Mean nearest-neighbour distance and band gap for a set of crystals that contain germanium

The following table gives calculated values for 8 crystals that contain germanium: the mean nearest-neighbour distance and band gap, obtained with PBE+D3(BJ) in the unnamed plane-wave code.

```
crystal     structure  mean nearest-neighbour distance (Å)  band gap (eV)
Si3GeO8          C2/m                                 1.78          3.781
Ge4Se3S5           Pm                                 2.45          0.000
GeS2         P4_2/nmc                                 2.25          1.050
GeAsSe           Pnna                                 2.41          1.300
Ge2TeSeS2        P3m1                                 2.55          0.000
Ge4TeSeS6          Pm                                 2.45          0.000
Hf2TaNbGe4       Pmmm                                 2.67          0.000
GeSn2Se3S3       P3m1                                 2.59          0.213
```

Averaged over the 5 crystals that contain sulfur, the band gap comes to 0.253 eV, compared with 1.694 eV for the rest. Crystals with a larger band gap tend to have a smaller mean nearest-neighbour distance, though not without exception. An exception can be seen in GeSn2Se3S3 and Ge4Se3S5. With a band gap of 0.213 eV against 0.000 eV, GeSn2Se3S3 has the larger band gap, and still its mean nearest-neighbour distance is larger: 2.59 Å against 2.45 Å for Ge4Se3S5.